I computed net spin moment per atom, volume per atom, formation energy and density for 6 crystals that contain antimony with PBE, using VASP. The results are in the table.

| crystal | structure | net moment per atom (μB) | volume per atom (Å³) | formation energy (eV/atom) | density (g/cm³) |
|---|---|---|---|---|---|
| CrWSb2 | P-6m2 | 0.684 | 19.67 | 0.5078 | 10.12 |
| InFeCo4NiSb | R3m | 0.975 | 13.21 | 0.0571 | 9.22 |
| Fe4SbP | P4mm | 0.002 | 13.50 | −0.0611 | 7.71 |
| SrCaDySbO6 | F-43m | 0.500 | 14.64 | −2.5263 | 5.76 |
| Fe2SbAsO6 | R3m | 0.995 | 13.99 | −1.1409 | 4.80 |
| TiAl2GaSb2As2 | Pmm2 | 0.125 | 27.16 | −0.1699 | 4.32 |

A higher density tends to go with a higher formation energy, though not in every case. Compare SrCaDySbO6 and TiAl2GaSb2As2. The density of SrCaDySbO6 is higher (5.76 g/cm³ against 4.32 g/cm³), but its formation energy, −2.5263 eV/atom, is lower than that of TiAl2GaSb2As2, −0.1699 eV/atom.